For 13 crystals of space group P6_3/mmc, we report the formation energy, density and volume per atom as obtained from calculations with r2SCAN, run in VASP. The mean atomic mass listed here follows from the formula and is therefore independent of the calculations.

```
crystal   formation energy (eV/atom)  density (g/cm³)  volume per atom (Å³)  mean atomic mass (u)
SiGe2                          0.650              5.5                  17.4                    58
Sn2SN2                         0.129              6.6                  15.0                    59
TiCr2                          0.098              6.4                  13.2                    51
CdAuSn                         0.023             10.7                  22.1                   143
Nb2Co3Ru                      -0.098              9.5                  13.5                    77
InAu2                         -0.116             14.8                  19.1                   170
YbMg2                         -0.116              4.4                  27.6                    74
YMg2                          -0.123              2.9                  26.0                    46
Sc3Al                         -0.296              3.1                  21.7                    40
MgAu3                         -0.408             14.8                  17.3                   154
Ti3Al3C5                      -0.662              4.0                  10.6                    26
NbMo2N3                       -0.734              8.8                  10.3                    54
YCuO2                         -2.642              5.0                  15.3                    46
```

The volume per atom is largest for YbMg2, with 27.6 Å³, and smallest for NbMo2N3, with 10.3 Å³. In this table, the volume per atom and the mean atomic mass show no clear relation to each other. The 3 crystals that contain magnesium have a mean volume per atom of 23.6 Å³, compared with 15.8 Å³ for the rest. With volumes per atom of 17.4 Å³ and 17.3 Å³, SiGe2 and MgAu3 are almost alike in this respect, yet their mean atomic masses differ clearly, at 58 u and 154 u.